### Table of crystals that contain selenium with their computed elastic constant C44, elastic constant C33, mean nearest-neighbour distance and elastic constant C13

What you see in the table are the elastic constant C44, elastic constant C33, mean nearest-neighbour distance and elastic constant C13 of 12 crystals that contain selenium, calculated with MACE-MPA-0 using MACE 0.3.16.

```
crystal        structure  C44 (GPa)  C33 (GPa)  mean nearest-neighbour distance (Å)  C13 (GPa)
CaHgSnSe3            P-6          4       25.2                               2.7628          5
Na6SiSe            P-6m2          7       33.5                               2.9406          5
HgSe            wurtzite         11       66.2                               2.7203         26
CaCuSe2           P4/mmm          8       66.2                               2.6192         17
Mg4TeSe2S           P3m1         14       69.1                               2.5931         32
Hg2SeS              P3m1         11       75.4                               2.6327         30
SiSe2             P3_221         16       80.0                               2.3146          9
Ge7Se5S2            R-3m         53       88.1                               2.7882         51
Zn4Hg4Te3SeS4       P3m1         14       94.2                               2.4824         30
Li6SeC             P-6m2         19      105.2                               2.2319          8
Zn5TeSe2S2           R3m         20      108.2                               2.4371         32
Cu2SeS              P3m1         15      116.1                               2.2962         50
```

If you sort by elastic constant C44, the elastic constant C33 tends to climb along with it. It is a tendency, not a strict rule. Not every pair fits. For Ge7Se5S2 the elastic constant C44 is 53 GPa and for Cu2SeS it is 15 GPa, so Ge7Se5S2 is ahead there. Its elastic constant C33, however, is lower: 88.1 GPa for Ge7Se5S2, 116.1 GPa for Cu2SeS. The elastic constant C44 spans from 4 GPa for CaHgSnSe3 up to 53 GPa for Ge7Se5S2.